This table covers 8 films with (11-20) faces. Its columns hold the mean nearest-neighbour distance and surface energy, which we obtain from SevenNet-l3i5 calculations in SevenNet.

| crystal | crystal structure | film | mean nearest-neighbour distance (Å) | surface energy (J/m²) |
|---|---|---|---|---|
| Ga4InSb5(11-20) | R3m | 8.9 Å | 2.6765 | 0.33 |
| Ga4As3P(11-20) | R3m | 4.0 Å | 2.3761 | 0.48 |
| AlP(11-20) | wurtzite | 3.9 Å | 2.3299 | 0.71 |
| InN(11-20) | wurtzite | 7.1 Å | 2.1200 | 1.21 |
| AlInSbN(11-20) | P3m1 | 5.8 Å | 2.1155 | 0.32 |
| GaInSbN(11-20) | R3m | 3.9 Å | 2.0958 | 0.22 |
| ScInCdO4(11-20) | R3m | 3.5 Å | 2.0659 | 0.75 |
| MgZn3O4(11-20) | P3m1 | 6.5 Å | 1.9305 | 0.99 |

We find the largest mean nearest-neighbour distance for Ga4InSb5(11-20), at 2.6765 Å, and the smallest mean nearest-neighbour distance for MgZn3O4(11-20), at 1.9305 Å. In this table, the surface energy and the mean nearest-neighbour distance show no clear relation.